## Calculated values of formation energy and lattice parameter c for crystals with the wurtzite structure

The table lists the formation energy and lattice parameter c of 14 crystals with the wurtzite structure, calculated with rev-vdW-DF2 in VASP.

| crystal | formation energy (eV/atom) | c (Å) |
|---|---|---|
| SnC | 0.75 | 5.86 |
| BS | 0.37 | 4.58 |
| AsS | 0.30 | 5.12 |
| GeTe | 0.08 | 6.18 |
| InN | -0.01 | 5.76 |
| HgS | -0.17 | 6.89 |
| GeS | -0.19 | 5.56 |
| HgBr | -0.23 | 9.49 |
| SiC | -0.28 | 5.07 |
| SnSe | -0.31 | 6.15 |
| CdSe | -0.56 | 7.12 |
| BeS | -1.22 | 5.66 |
| PaN | -1.27 | 6.56 |
| AlN | -1.60 | 5.00 |

Sorting by the formation energy did not bring the lattice parameter c into any clear order here. The lattice parameter c was largest for HgBr, with 9.49 Å, and smallest for BS, with 4.58 Å.